## The defect formation energy and outward shift of the neighbours of point defects in crystals that contain titanium

For 13 point defects in crystals that contain titanium, the defect formation energy and outward shift of the neighbours were calculated with PBEsol using the unnamed code, and the results are collected in the following table.

```
crystal    crystal structure                                                                                      defect  defect formation energy (eV)  mean outward shift of neighbours (Å)
ZrTi3O8                 Pmm2                                                                Zr vacancy, cell of 47 atoms                        13.325                                 0.359
K2TiF6                 P-3m1                                                                 K vacancy, cell of 26 atoms                         7.026                                 0.062
HfTi2CN2                Imm2                                                  Ti vacancy (site 2 of 2), cell of 29 atoms                         4.778                                 0.106
Ti2Si3Ge                C222                                           Ge-on-Ti antisite (site 1 of 3), cell of 24 atoms                         4.116                                 0.097
HfTiN                   Cmmm                                                                Ti vacancy, cell of 23 atoms                         3.717                                 0.030
LiTi2O4               spinel                                                                Ti vacancy, cell of 27 atoms                         3.492                                 0.180
Ti6AlInC2             P4/mmm                                                  Ti vacancy (site 2 of 3), cell of 29 atoms                         3.201                                -0.034
TiW                   P2_1/m                                                                Ti vacancy, cell of 31 atoms                         3.041                                -0.037
Ti2WMoSi4               Pmm2                             Si vacancy (next to 2 Mo, 6 Si, 2 Ti and 2 W), cell of 31 atoms                         2.974                                -0.068
Ti3NbSi4                Pmmm                                        Si vacancy (next to 4 Si and 8 Ti), cell of 31 atoms                         2.299                                -0.029
TiSi2                   Cmcm                                                  Si vacancy (8-fold site), cell of 29 atoms                         1.563                                -0.032
Ti3MoSi4                Pmmm  Mo-on-Ti antisite (site 3 of 3), −1.5% biaxial strain in the (010) plane, cell of 32 atoms                         1.265                                -0.006
Ti4HgPbC2              P-6m2                                                         Hg-on-Pb antisite, cell of 32 atoms                        -0.387                                -0.010
```

- The outward shift of the neighbours and the defect formation energy tend to rise together: most crystals with a larger outward shift of the neighbours also have a higher defect formation energy.
- The comparison of the Mo-on-Ti antisite in Ti3MoSi4 with the Ti vacancy in Ti6AlInC2 runs against this pattern. Although the Mo-on-Ti antisite in Ti3MoSi4 has a larger outward shift of the neighbours (-0.006 Å versus -0.034 Å), its defect formation energy of 1.265 eV is lower than that of the Ti vacancy in Ti6AlInC2 (3.201 eV).
- The largest outward shift of the neighbours in the table belongs to the Zr vacancy in ZrTi3O8 (0.359 Å), while the Si vacancy in Ti2WMoSi4 has the smallest (-0.068 Å).

The defect energies are for neutral defects, with atoms exchanged with the pure elements.